### Calculated change in volume per atom and distance to the site's neighbours for manganese-doped crystals that contain silicon

For 16 manganese-doped crystals that contain silicon, the table gives the change in volume per atom and distance to the site's neighbours as calculated with PBE in VASP 6.6.1.

```
crystal	crystal structure	defect	change in volume (%)	mean distance to neighbours (Å)
CoSi2	fluorite	Mn-doped, cell of 24 atoms	1.040	2.3540
CoNiSi4	Pmmn	Mn-doped, cell of 24 atoms	0.755	2.3256
CoSi	P2_13	Mn-doped, cell of 32 atoms	0.536	2.5449
CoNi2Si6	P-3m1	Mn-doped, cell of 36 atoms	0.440	2.3183
CoNi3Si4	R3	Mn-doped, cell of 32 atoms	0.181	2.3847
Co3NiSi4	R3	Mn-doped, cell of 32 atoms	0.011	2.5395
CoNi3Si8	Pm-3m	Mn-doped, cell of 24 atoms	-0.184	2.3166
Si	I4_1/amd	Mn-doped, cell of 32 atoms	-0.364	2.5000
MoSi2	Fmmm	Mn-doped, +0.75% biaxial strain in the (110) plane, cell of 27 atoms	-0.583	2.6015
RuSi	P2_13	Mn-doped, cell of 32 atoms	-0.820	2.6690
WSi2	I4/mmm	Mn-doped, cell of 27 atoms	-1.213	2.5868
NbV2WSi8	Pmmm	Mn-doped, cell of 24 atoms	-1.242	2.5658
TaW2Si6	C2/m	Mn-doped, cell of 27 atoms	-1.415	2.5957
WMoSi4	P4/mmm	Mn-doped, cell of 24 atoms	-1.520	2.5840
TiSi2	Fddd	Mn-doped, cell of 36 atoms	-1.659	2.6282
Ti3TaSi8	C222	Mn-doped, cell of 24 atoms	-2.062	2.6221
```

- Mn-doped RuSi has the largest distance to the site's neighbours in the table, 2.6690 Å, and Mn-doped CoNi3Si8 has the smallest distance to the site's neighbours, 2.3166 Å.
- On the whole, the crystals with the larger change in volume per atom have the smaller distance to the site's neighbours.
- Mn-doped CoSi and Mn-doped CoNi3Si8 break the tendency. The change in volume per atom is larger for Mn-doped CoSi (0.536 %, against -0.184 %), while the distance to the site's neighbours is larger for Mn-doped CoSi (2.5449 Å, against 2.3166 Å).
- Compare also Mn-doped RuSi and Mn-doped WMoSi4: the change in volume per atom is -0.820 % for Mn-doped RuSi and -1.520 % for Mn-doped WMoSi4, so Mn-doped RuSi has the larger change in volume per atom. The distance to the site's neighbours, however, is larger for Mn-doped RuSi (2.6690 Å) than for Mn-doped WMoSi4 (2.5840 Å).
- On average, the distance to the site's neighbours is 2.3977 Å for the 7 crystals that contain cobalt and 2.5948 Å for the others.